The densities of states near the Fermi level of crystals of space group C2/m

We calculated the densities of states near the Fermi level for 8 crystals of space group C2/m with r2SCAN+rVV10 in VASP 6.6.1. The results are given in the table. The calculations started from structures that had been relaxed with PBE. Unlike the other columns, the mean atomic mass was not calculated but taken from the chemical formula.

```
crystal     DOS within 0.2 eV of the Fermi level (states/eV per atom)  mean atomic mass (u)
CrFeB8                                                           0.09                    19
ZrHfH4                                                           0.18                    46
Sr2TaSnO6                                                        0.21                    57
CrCoB8                                                           0.31                    20
Al4Ni3                                                           0.49                    41
LaHfFe4Si4                                                       0.69                    65
Ca6InAu                                                          0.94                    69
Ca6AlAu                                                          0.94                    58
```

Crystals with a higher mean atomic mass mostly had a higher density of states near the Fermi level as well, though the tendency was not strict. One exception was ZrHfH4. Its mean atomic mass of 46 u was higher than the 20 u of CrCoB8, but its density of states near the Fermi level of 0.18 states/eV per atom was lower than the 0.31 states/eV per atom of CrCoB8. Another departure appeared when Sr2TaSnO6 was compared with Al4Ni3. Although Sr2TaSnO6 had a higher mean atomic mass (57 u versus 41 u), the density of states near the Fermi level we obtained for it, 0.21 states/eV per atom, was lower than that of Al4Ni3, which was 0.49 states/eV per atom. The crystals Sr2TaSnO6 and Ca6AlAu had nearly the same mean atomic mass, 57 u and 58 u, but clearly different densities of states near the Fermi level, 0.21 states/eV per atom and 0.94 states/eV per atom.